Listed below are 15 crystals of space group P3m1 together with their minimum direct gaps. These values were obtained from calculations with HSE03 performed in VASP 6.6.1. Structural relaxation had been carried out separately, with PBEsol, prior to these calculations. The column for the mean atomic mass was determined by the formula of each compound, not by the calculations.

```json
[
  {"crystal": "ZnPbSeS", "mean atomic mass (u)": 96, "minimum direct gap (eV)": 1.90},
  {"crystal": "AlIn2Sb2As", "mean atomic mass (u)": 96, "minimum direct gap (eV)": 0.15},
  {"crystal": "In3As2P", "mean atomic mass (u)": 88, "minimum direct gap (eV)": 0.53},
  {"crystal": "AlInSbP", "mean atomic mass (u)": 74, "minimum direct gap (eV)": 0.62},
  {"crystal": "GaIn2AsP2", "mean atomic mass (u)": 73, "minimum direct gap (eV)": 0.63},
  {"crystal": "Cu2AuCl3", "mean atomic mass (u)": 72, "minimum direct gap (eV)": 1.16},
  {"crystal": "In2CS", "mean atomic mass (u)": 68, "minimum direct gap (eV)": 0.32},
  {"crystal": "Ga2BAs3", "mean atomic mass (u)": 63, "minimum direct gap (eV)": 0.59},
  {"crystal": "ZnSnO2", "mean atomic mass (u)": 54, "minimum direct gap (eV)": 0.80},
  {"crystal": "AlGaInP3", "mean atomic mass (u)": 51, "minimum direct gap (eV)": 1.81},
  {"crystal": "LaAlO3", "mean atomic mass (u)": 43, "minimum direct gap (eV)": 3.96},
  {"crystal": "YAl2InN4", "mean atomic mass (u)": 39, "minimum direct gap (eV)": 2.21},
  {"crystal": "ScAl2GaN4", "mean atomic mass (u)": 28, "minimum direct gap (eV)": 3.99},
  {"crystal": "TiSiC2", "mean atomic mass (u)": 25, "minimum direct gap (eV)": 1.53},
  {"crystal": "ScAl2N3", "mean atomic mass (u)": 23, "minimum direct gap (eV)": 4.04}
]
```

The mean atomic mass and the minimum direct gap tended to move in opposite directions: where the mean atomic mass was higher, the minimum direct gap was usually smaller. An exception to this tendency was ZnPbSeS: its mean atomic mass was higher than that of Ga2BAs3 (96 u against 63 u), yet its minimum direct gap was larger (1.90 eV against 0.59 eV). The 3 crystals that contain nitrogen had a mean minimum direct gap of 3.41 eV, against 1.17 eV for the others. Among these crystals, AlIn2Sb2As had the smallest minimum direct gap (0.15 eV) and ScAl2N3 the largest (4.04 eV).